### Crystals of two elements: calculated transverse speed of sound, longitudinal speed of sound and mean nearest-neighbour distance

Calculations with r2SCAN in VASP have given us the transverse speed of sound, longitudinal speed of sound and mean nearest-neighbour distance of 9 crystals of two elements, which are set out in the table below.

```
crystal,transverse speed of sound (km/s),longitudinal speed of sound (km/s),mean nearest-neighbour distance (Å)
LaCd (CsCl type),1.7,3.238,3.3988
MgCd (R-3m),1.8,3.625,3.0385
YMg (CsCl type),2.8,4.878,3.3011
ZrW2 (cubic Laves),2.6,5.049,2.8550
TaP (I4_1md),3.4,5.854,2.5255
GeC (rock salt),4.3,7.193,2.1734
NbP (NiAs type),4.1,7.216,2.5466
LiF (rock salt),5.0,8.153,1.9942
BP (wurtzite),7.7,11.658,1.9571
```

Among these crystals, BP has the highest transverse speed of sound, at 7.7 km/s, while LaCd has the lowest, at 1.7 km/s. There is a general tendency for the transverse speed of sound to be higher where the longitudinal speed of sound is higher, even if not every crystal follows it. The comparison between ZrW2 and YMg runs the other way. Although the longitudinal speed of sound of ZrW2 is higher, at 5.049 km/s against 4.878 km/s, its transverse speed of sound is lower, at 2.6 km/s against 2.8 km/s. On average, the transverse speed of sound is 5.1 km/s among the 3 crystals that contain phosphorus, compared with 3.0 km/s among the rest of the table.